**Density of states near the Fermi level and maximum atomic spin moment across point defects in crystals that contain cobalt**

Calculations with PBEsol in the unnamed plane-wave code gave the density of states near the Fermi level and maximum atomic spin moment listed here. The table holds 17 point defects in crystals that contain cobalt.

```
crystal      crystal structure                                                defect  DOS within 0.4 eV of the Fermi level (states/eV per atom)  max. spin moment of an atom (μB)
MnCoSb6                   C2/m            Sb vacancy (site 1 of 4), cell of 31 atoms                                                      0.521                               3.2
MnCo2Sn                Heusler                            Ga-doped, cell of 32 atoms                                                      0.480                               3.2
NbCoCu                    Imma                                                25% Mn                                                      1.111                               3.1
TiCoF6                   Fm-3m                          Co vacancy, cell of 31 atoms                                                      0.337                               2.9
Fe6Co3Ni2Pd               Cmmm                                              16.7% Ru                                                      1.129                               2.6
FeCoNi                    I4mm                            Pt-doped, cell of 27 atoms                                                      1.091                               2.6
FeCo8Ni3                 P-31m     Fe-on-Ni antisite (site 1 of 2), cell of 36 atoms                                                      1.069                               2.6
Co5Ni4                  I4/mmm                            Fe-doped, cell of 27 atoms                                                      1.101                               2.6
FeCo3                   P4/mmm                   Co-on-Fe antisite, cell of 32 atoms                                                      1.151                               2.5
CoNiPt2                   Cmmm                          Ni vacancy, cell of 31 atoms                                                      1.298                               2.0
CoNiPd                    P3m1                          Pd vacancy, cell of 26 atoms                                                      1.228                               1.9
Co                         fcc            close pair of Pb dopants, cell of 27 atoms                                                      1.093                               1.7
CoCu4                     C2/m                                              8.33% Ni                                                      0.766                               1.5
Co3NiB2                   Cmmm     Ni-on-Co antisite (site 3 of 3), cell of 36 atoms                                                      0.977                               1.0
Co9Ge4B2                 I-42m                     Co interstitial, cell of 31 atoms                                                      0.950                               0.9
Ga4FeCo3                P4/mmm                                                25% Al                                                      0.665                               0.3
Ga3Co2Ir                P4/mmm  Ga vacancy (next to 8 Co and 6 Ga), cell of 23 atoms                                                      0.464                               0.0
```

Maximum atomic spin moment does not tell us much about density of states near the Fermi level here. There is no clear pattern.